**Calculated elastic constant C12, Debye temperature and lattice parameter a of crystals of space group P31m**

The table lists elastic constant C12, Debye temperature and lattice parameter a for 9 crystals of space group P31m, calculated with PET-MAD-S 1.6 in UPET.

| crystal | C12 (GPa) | elastic Debye temperature (K) | a (Å) |
|---|---|---|---|
| In5BN6 | 126.6 | 450.9 | 5.86 |
| YIn5N6 | 106.4 | 361.1 | 6.24 |
| Si2SnC | 64.0 | 502.1 | 6.24 |
| AlB5P5N | 72.5 | 971.1 | 5.52 |
| TaNbN | 142.3 | 402.5 | 5.32 |
| Al3Ga2InP6 | 53.2 | 434.6 | 6.77 |
| Al5GaAs6 | 45.9 | 369.2 | 6.94 |
| Al6P5N | 64.0 | 595.4 | 6.47 |
| Al3Ga2InSb6 | 34.3 | 249.7 | 7.60 |

Where the lattice parameter a is larger, the elastic constant C12 is mostly lower. An exception is In5BN6: its lattice parameter a is larger than that of AlB5P5N (5.86 Å against 5.52 Å), but its elastic constant C12 is higher (126.6 GPa against 72.5 GPa). The highest elastic constant C12 in the table belongs to TaNbN (142.3 GPa), the lowest elastic constant C12 to Al3Ga2InSb6 (34.3 GPa). The 5 crystals that contain aluminium have a mean elastic constant C12 of 54.0 GPa, the remaining ones a mean of 109.8 GPa.